# Computed mean nearest-neighbour distance and density of selected crystals that contain bismuth

Table contents: mean nearest-neighbour distance and density of 17 crystals that contain bismuth, from PW91 calculations performed with SIESTA 5.4.2. Mean atomic masses are derived from the formulae and do not result from the calculations.

| crystal | mean nearest-neighbour distance (Å) | density (g/cm³) | mean atomic mass (u) |
|---|---|---|---|
| LuSc2BiO6 (R32) | 2.13 | 7.3 | 57.0 |
| LiReBiSb (I4/mmm) | 2.91 | 9.6 | 131.0 |
| SrBi3 (Cu3Au type) | 3.60 | 9.0 | 178.6 |
| Ag4Bi (Ccce) | 2.88 | 9.6 | 128.1 |
| ScPtBi (half-Heusler) | 2.83 | 10.6 | 149.7 |
| Sr2NbBiO6 (Pmm2) | 2.11 | 5.4 | 57.3 |
| ScAlBi2O6 (R3) | 2.05 | 7.7 | 58.6 |
| YPtBi (half-Heusler) | 2.92 | 10.7 | 164.3 |
| Y2BiSbO7 (Imma) | 2.15 | 6.5 | 56.4 |
| MgReBiSb (I4/mmm) | 2.95 | 9.6 | 135.3 |
| Y4NbBi2SbO14 (C2/m) | 2.14 | 6.4 | 55.1 |
| KMgBi (P4/nmm) | 3.25 | 4.4 | 90.8 |
| GeBiSbTe4 (I-4m2) | 3.07 | 6.4 | 130.5 |
| Y4AlPd4Bi (P4/m) | 2.85 | 7.6 | 101.7 |
| TlBiSe2 (R-3m) | 3.08 | 7.6 | 142.8 |
| ScAlBi2O6 (P4/mmm) | 2.08 | 8.0 | 58.6 |
| LaAlBi2O6 (R3) | 2.11 | 7.6 | 68.0 |

The data show a general trend of mean atomic mass rising with mean nearest-neighbour distance. For KMgBi and ScPtBi the trend does not hold: KMgBi has the larger mean nearest-neighbour distance (3.25 Å, 2.83 Å for ScPtBi), and its mean atomic mass of 90.8 u is lower than the 149.7 u of ScPtBi.

Another exception concerns Y4NbBi2SbO14 and ScAlBi2O6 (R3). Although Y4NbBi2SbO14 has the larger mean nearest-neighbour distance of the two (2.14 Å against 2.05 Å), the mean atomic mass of Y4NbBi2SbO14 is lower (55.1 u against 58.6 u). Among the listed crystals, mean nearest-neighbour distance is largest for SrBi3 (3.60 Å) and smallest for ScAlBi2O6 (R3) (2.05 Å).